In the table I have put together the work function and net spin moment per atom of 9 films with (11-20) faces. I calculated every value myself in VASP at the PBEsol level.

| crystal | crystal structure | film | work function (eV) | net moment per atom (μB) |
|---|---|---|---|---|
| FeCo(11-20) | R-3m | 7.5 Å | 4.21 | 2.1 |
| MnFeNiPt(11-20) | R3m | 8.0 Å | 4.50 | 1.8 |
| Co6Cu(11-20) | R-3m | 4.9 Å | 4.49 | 1.5 |
| CoCu(11-20) | WC type | 12.3 Å | 4.55 | 0.8 |
| Ti3Cr2N5(11-20) | – | 7 Å, Cr at the surface | 4.36 | 0.4 |
| AlCo(11-20) | R-3m | 5.4 Å | 4.21 | 0.4 |
| Al2Co(11-20) | P-3m1 | 6.9 Å | 4.17 | 0.3 |
| Zr2Ti3V10C10(11-20) | – | 7 Å, Zr at the surface | 3.44 | 0.1 |
| V2Te2S(11-20) | P-6m2 | 7.5 Å | 4.92 | 0.1 |

I could not find any clear relation between the net spin moment per atom and the work function in this table. I found the largest work function for V2Te2S(11-20), at 4.92 eV, while the smallest belongs to Zr2Ti3V10C10(11-20), at 3.44 eV.